## Calculated extinction coefficient at 589 nm and volume per atom of crystals that contain cadmium

For 15 crystals that contain cadmium, the extinction coefficient at 589 nm and volume per atom were calculated with r2SCAN using VASP. The results are given in the table.

| crystal | structure | extinction coefficient at 589 nm | volume per atom (Å³) |
|---|---|---|---|
| CdTe | P3_121 | 0.25 | 31.459 |
| CdCu2SiTe4 | Aem2 | 0.73 | 28.092 |
| CdCu2SiTe4 | I-42m | 0.92 | 28.015 |
| Cd3Te2Se | I4/mmm | 0.61 | 26.691 |
| CdSnSe | Cmme | 3.63 | 26.269 |
| CsCd4AsN2 | P4/mmm | 1.15 | 22.636 |
| CdGeP2 | P-4m2 | 0.66 | 22.502 |
| CdCu2SiSe4 | I-42m | 0.50 | 22.421 |
| NaCdF3 | cubic perovskite | 0.00 | 16.681 |
| GaCd2AgO4 | I-4 | 0.42 | 15.044 |
| GaCd2AgO4 | Aem2 | 0.45 | 15.023 |
| CdCN2 | R-3m | 0.00 | 13.316 |
| CdO | rock salt | 0.40 | 13.181 |
| Mg5CdO6 | P-6m2 | 0.00 | 11.934 |
| Mg4ZnCdO6 | P-3m1 | 0.00 | 9.972 |

For most pairs of crystals in the table, the one with the higher extinction coefficient at 589 nm also has the larger volume per atom. Although the extinction coefficient at 589 nm of CdGeP2 (0.66) is higher than that of CdTe (0.25), the volume per atom of CdGeP2 (22.502 Å³) is smaller than that of CdTe (31.459 Å³). CdO and NaCdF3 also depart from the trend. CdO has the higher extinction coefficient at 589 nm (0.40 against 0.00) but the smaller volume per atom (13.181 Å³ against 16.681 Å³). Grouping the table by whether the crystals contain selenium gives a mean extinction coefficient at 589 nm of 1.58 for those 3 crystals and 0.41 for the others.